Calculated electronic permittivity, formation energy and effective electron mass of crystals that contain gallium

The table below lists the electronic permittivity, formation energy and effective electron mass of 16 crystals that contain gallium, as I calculated them with r2SCAN in the unnamed code.

| crystal | structure | electronic relative permittivity | formation energy (eV/atom) | electron mass (mₑ) |
|---|---|---|---|---|
| GaAg2BSeS3 | P1 | 7.018 | -0.459 | 0.2 |
| ScGaCu2S4 | I-42m | 7.367 | -1.045 | 0.9 |
| AlGaO3 | R3c | 3.524 | -2.685 | 0.4 |
| LiMg2GaS4 | I-42m | 4.088 | -1.434 | 0.3 |
| Ga2O3 | C2/m | 3.773 | -2.088 | 0.3 |
| GaInTeS2 | Cc | 5.639 | -0.686 | 0.3 |
| Zn2GaAgS4 | I-42m | 5.850 | -0.816 | 0.2 |
| Ga3AsP2O12 | C2 | 2.703 | -2.092 | 0.6 |
| YGa2N3 | P-3m1 | 8.432 | -0.634 | 0.3 |
| AlGa2AsN2 | C222_1 | 7.726 | -0.508 | 0.1 |
| Al2GaAg3O6 | C2/m | 5.391 | -1.926 | 0.5 |
| Ga2BP3 | Cmc2_1 | 9.735 | -0.410 | 0.3 |
| Sc2GaInO6 | R3 | 4.321 | -2.856 | 0.4 |
| LiGaSe2 | I-42d | 5.331 | -1.059 | 0.3 |
| Ga2InAg3S6 | C2/m | 7.004 | -0.513 | 0.2 |
| Al3Ga2InN6 | P3m1 | 5.068 | -0.983 | 0.3 |

The electronic permittivity tends to grow with the formation energy, with some exceptions. I note GaAg2BSeS3 and YGa2N3 as one departure from the rule. The formation energy of GaAg2BSeS3 (-0.459 eV/atom) is higher than that of YGa2N3 (-0.634 eV/atom), and still its electronic permittivity, 7.018, is lower than 8.432. No crystal here has an electronic permittivity above that of Ga2BP3 (9.735) or below that of Ga3AsP2O12 (2.703).